What follows is a table of 11 crystals that contain tin with their shear modulus and formation energy, each value calculated with MACE-MPA-0+D3(BJ) in MACE.

| crystal | shear modulus (GPa) | formation energy (eV/atom) |
|---|---|---|
| KLaHfSnO6 (P4mm) | 90.08 | -2.970 |
| Sr2TiSnO6 (Fm-3m) | 98.09 | -2.936 |
| Ba4HfSnPb2O12 (I4/mmm) | 71.27 | -2.483 |
| MgZnSnO4 (Pmc2_1) | 46.43 | -2.078 |
| Ge3SnO7 (C2) | 46.33 | -1.706 |
| ZnSn3O4 (Amm2) | 16.13 | -1.380 |
| HfSnSe2S2 (P2/m) | 21.90 | -0.952 |
| CaSn3Se2S2 (P4/mmm) | 20.89 | -0.929 |
| Mg2SnTe3 (Immm) | 26.23 | -0.641 |
| SiSn3S8 (C2/m) | 24.56 | -0.562 |
| Sn3Se5S (Cm) | 17.38 | -0.435 |

Sr2TiSnO6 comes out with the highest shear modulus in the table (98.09 GPa), and ZnSn3O4 with the lowest shear modulus (16.13 GPa). The formation energy tends to move opposite to the shear modulus, in the sense that crystals whose shear modulus is higher mostly have a lower formation energy. Not every pair fits, though. SiSn3S8 has a shear modulus of 24.56 GPa and ZnSn3O4 one of 16.13 GPa, so SiSn3S8 is the one with the higher shear modulus, and still its formation energy of -0.562 eV/atom is higher than the -1.380 eV/atom of ZnSn3O4. Among the crystals that contain oxygen, of which there are 6, the mean shear modulus comes to 61.39 GPa. The other crystals have a mean of 22.19 GPa.